Listed here are the Young's modulus, elastic constant C13, Debye temperature and elastic constant C33 of 13 crystals that contain strontium. Each value was computed with rigid-ion Morse in LAMMPS.

```json
[
  {"crystal": "SrO", "structure": "NiAs type", "Young's modulus (GPa)": 97.39, "C13 (GPa)": 38.3, "elastic Debye temperature (K)": 354, "C33 (GPa)": 182.03},
  {"crystal": "SrMgO2", "structure": "P4/mmm", "Young's modulus (GPa)": 138.33, "C13 (GPa)": 43.1, "elastic Debye temperature (K)": 493, "C33 (GPa)": 200.50},
  {"crystal": "Sr2CaO3", "structure": "P-3m1", "Young's modulus (GPa)": 121.90, "C13 (GPa)": 66.0, "elastic Debye temperature (K)": 426, "C33 (GPa)": 135.39},
  {"crystal": "SrCaZr2O6", "structure": "P4/mmm", "Young's modulus (GPa)": 251.00, "C13 (GPa)": 67.5, "elastic Debye temperature (K)": 624, "C33 (GPa)": 415.47},
  {"crystal": "SrMgO2", "structure": "R-3m", "Young's modulus (GPa)": 118.22, "C13 (GPa)": 72.3, "elastic Debye temperature (K)": 443, "C33 (GPa)": 211.08},
  {"crystal": "BaSrZr2O6", "structure": "P4/mmm", "Young's modulus (GPa)": 256.96, "C13 (GPa)": 77.2, "elastic Debye temperature (K)": 571, "C33 (GPa)": 387.84},
  {"crystal": "Sr2ZrSnO6", "structure": "P4/mmm", "Young's modulus (GPa)": 242.33, "C13 (GPa)": 79.9, "elastic Debye temperature (K)": 563, "C33 (GPa)": 348.61},
  {"crystal": "SrSc2TiO6", "structure": "R3", "Young's modulus (GPa)": 188.69, "C13 (GPa)": 98.9, "elastic Debye temperature (K)": 591, "C33 (GPa)": 248.32},
  {"crystal": "Sr3ZrTi2O9", "structure": "P4/mmm", "Young's modulus (GPa)": 254.48, "C13 (GPa)": 105.4, "elastic Debye temperature (K)": 629, "C33 (GPa)": 312.71},
  {"crystal": "SrCaTi2O6", "structure": "P4/mmm", "Young's modulus (GPa)": 250.17, "C13 (GPa)": 123.7, "elastic Debye temperature (K)": 683, "C33 (GPa)": 269.02},
  {"crystal": "BaSrTi2O6", "structure": "P4/mmm", "Young's modulus (GPa)": 229.88, "C13 (GPa)": 127.9, "elastic Debye temperature (K)": 577, "C33 (GPa)": 237.26},
  {"crystal": "BaSr2Zr3O9", "structure": "P-3m1", "Young's modulus (GPa)": 256.44, "C13 (GPa)": 130.6, "elastic Debye temperature (K)": 579, "C33 (GPa)": 280.85},
  {"crystal": "SrZrAl2O6", "structure": "P4/mmm", "Young's modulus (GPa)": 228.16, "C13 (GPa)": 142.0, "elastic Debye temperature (K)": 618, "C33 (GPa)": 336.16}
]
```

A higher Young's modulus goes with a higher elastic constant C33 in most cases here. Compare SrCaTi2O6 and SrZrAl2O6. The Young's modulus is higher for SrCaTi2O6 (250.17 GPa) than for SrZrAl2O6 (228.16 GPa). The elastic constant C33 is lower for SrCaTi2O6 (269.02 GPa) than for SrZrAl2O6 (336.16 GPa).